Below are the maximum atomic spin moment and maximum gap near the Fermi level of 6 point defects in crystals that contain magnesium, obtained from PBEsol calculations in VASP. Structural relaxation preceded these calculations and used r2SCAN.

| crystal | crystal structure | defect | max. spin moment of an atom (μB) | max. gap near the Fermi level (eV) |
|---|---|---|---|---|
| MgO2 | Pa-3 | Li interstitial, cell of 25 atoms | 0.1 | 2.042 |
| Mg2SiSnO6 | R3 | B-doped, cell of 40 atoms | 0.2 | 3.151 |
| MgZnGeO4 | Imma | Cu-doped, cell of 28 atoms | 0.6 | 0.761 |
| MgCdC2O6 | R-3 | Li-doped, cell of 40 atoms | 0.1 | 3.596 |
| MgGa2O4 | Imma | Ga vacancy (4-fold site), cell of 27 atoms | 0.6 | 1.977 |
| MgO | wurtzite | Mg vacancy, cell of 47 atoms | 0.4 | 3.142 |

The maximum gap near the Fermi level broadly decreases as the maximum atomic spin moment increases across the table. The trend does not hold for B-doped Mg2SiSnO6 relative to the Li interstitial in MgO2. The maximum atomic spin moment is larger for B-doped Mg2SiSnO6 (0.2 μB) than for the Li interstitial in MgO2 (0.1 μB), while the maximum gap near the Fermi level is larger for B-doped Mg2SiSnO6 (3.151 eV) than for the Li interstitial in MgO2 (2.042 eV).